For this report I calculated the ionisation energy, band gap and electron affinity of 6 films with (0001) faces with PBE, using Quantum ESPRESSO, and the results are collected in the table.

```json
[
  {"crystal": "LuF3(0001)", "crystal structure": "P-3c1", "film": "6.8 Å", "ionisation energy (eV)": 8.85, "band gap (eV)": 6.6, "electron affinity (eV)": 2.23},
  {"crystal": "GeO2(0001)", "crystal structure": "–", "film": "10 Å, O at the surface", "ionisation energy (eV)": 8.26, "band gap (eV)": 3.3, "electron affinity (eV)": 4.99},
  {"crystal": "LaCl3(0001)", "crystal structure": "P6_3/m", "film": "4.4 Å", "ionisation energy (eV)": 8.25, "band gap (eV)": 4.5, "electron affinity (eV)": 3.72},
  {"crystal": "SnO2(0001)", "crystal structure": "P3_121", "film": "12.8 Å", "ionisation energy (eV)": 7.38, "band gap (eV)": 1.4, "electron affinity (eV)": 5.94},
  {"crystal": "Si(0001)", "crystal structure": "P6_3/mmc", "film": "9.5 Å, H-capped", "ionisation energy (eV)": 4.64, "band gap (eV)": 0.9, "electron affinity (eV)": 3.74},
  {"crystal": "Y2O3(0001)", "crystal structure": "R-3c", "film": "5.1 Å", "ionisation energy (eV)": 3.36, "band gap (eV)": 2.0, "electron affinity (eV)": 1.35}
]
```

Crystals with a larger band gap mostly have a higher ionisation energy as well, though this is a tendency and not a strict rule. For LaCl3(0001) and GeO2(0001), the relation is reversed. The band gap of LaCl3(0001) is larger (4.5 eV against 3.3 eV), but its ionisation energy is lower (8.25 eV against 8.26 eV). At the top of the range for band gap is LuF3(0001) with 6.6 eV, and at the bottom is Si(0001) with 0.9 eV.